## Calculated band gaps of crystals that contain oxygen

For 12 crystals that contain oxygen I have computed the band gaps with PBEsol, using GPAW. The results are collected in the table below. The atomic positions and cell shapes are those obtained by an earlier relaxation with PBE. Note that only the mean atomic mass is not calculated here: it is determined by the formula.

```
crystal                 mean atomic mass (u)  band gap (eV)
SrZrO3 (Imma)                           45.4          3.482
ZrHf2O6 (P-3m1)                         60.5          3.408
Mg2SiO4 (I4/mmm)                        20.1          3.396
SrHf2PbO6 (Amm2)                        74.8          3.396
LaAl2BiO6 (R32)                         49.8          2.570
ZrHfPb2O6 (I4/m)                        78.0          2.077
SrSc2SnO6 (R32)                         39.2          1.300
Ba4TaNbAl2O12 (I4/mmm)                  53.5          0.566
MoTeO6 (Cmcm)                           39.9          0.000
In3Cu5O4 (P2)                           60.5          0.000
Ba3CaP2O (P4/mmm)                       75.7          0.000
BaSrPb2O6 (P4/mmm)                      73.5          0.000
```

I have looked for a pattern linking band gap and mean atomic mass in these data and found none that is clear. Although the band gap of ZrHf2O6 (3.408 eV) is close to that of Mg2SiO4 (3.396 eV), their mean atomic masses differ markedly, at 60.5 u and 20.1 u. Among the crystals that contain barium, of which there are 3, the band gap averages 0.189 eV, while among the rest it averages 2.181 eV.